The table lists the effective hole mass and mean nearest-neighbour distance of 11 crystals of three elements. All values were calculated with PBEsol+D3(BJ) in SIESTA.

```json
[
  {"crystal": "Ca4Te3Se (Pm-3m)", "hole mass (mₑ)": 0.296, "mean nearest-neighbour distance (Å)": 3.06},
  {"crystal": "Cd4HgSe5 (I-4m2)", "hole mass (mₑ)": 0.096, "mean nearest-neighbour distance (Å)": 2.63},
  {"crystal": "MgCd4Se5 (I-4m2)", "hole mass (mₑ)": 0.252, "mean nearest-neighbour distance (Å)": 2.61},
  {"crystal": "ZnCd4Se5 (I-4m2)", "hole mass (mₑ)": 0.179, "mean nearest-neighbour distance (Å)": 2.58},
  {"crystal": "GaInSe2 (R3m)", "hole mass (mₑ)": 0.101, "mean nearest-neighbour distance (Å)": 2.56},
  {"crystal": "Ba2MgO3 (P-3m1)", "hole mass (mₑ)": 0.986, "mean nearest-neighbour distance (Å)": 2.50},
  {"crystal": "Al2SeS (R3m)", "hole mass (mₑ)": 0.437, "mean nearest-neighbour distance (Å)": 2.38},
  {"crystal": "Li3SbO4 (P-43m)", "hole mass (mₑ)": 4.828, "mean nearest-neighbour distance (Å)": 2.02},
  {"crystal": "LiGaO2 (P4/mmm)", "hole mass (mₑ)": 1.169, "mean nearest-neighbour distance (Å)": 1.91},
  {"crystal": "SnSiO4 (Pmn2_1)", "hole mass (mₑ)": 1.893, "mean nearest-neighbour distance (Å)": 1.86},
  {"crystal": "CdCO3 (R-3c)", "hole mass (mₑ)": 1.619, "mean nearest-neighbour distance (Å)": 1.50}
]
```

The effective hole mass of Li3SbO4 is the largest in this set, at 4.828 mₑ. At the other end, Cd4HgSe5 has an effective hole mass of 0.096 mₑ. Mean nearest-neighbour distance and effective hole mass tend to move in opposite directions. Where the mean nearest-neighbour distance is larger, the effective hole mass is usually smaller. Ca4Te3Se and GaInSe2 run against this trend. Ca4Te3Se has the larger mean nearest-neighbour distance (3.06 Å against 2.56 Å). Yet its effective hole mass is larger, at 0.296 mₑ against 0.101 mₑ. The tendency also fails for Li3SbO4 compared with CdCO3. The mean nearest-neighbour distance is 2.02 Å for Li3SbO4 and 1.50 Å for CdCO3, so Li3SbO4 has the larger mean nearest-neighbour distance. The effective hole mass is 4.828 mₑ for Li3SbO4 and 1.619 mₑ for CdCO3, so that of Li3SbO4 is larger. Of the crystals listed, 6 contain selenium. These have a mean effective hole mass of 0.227 mₑ, compared with 2.099 mₑ for the remainder.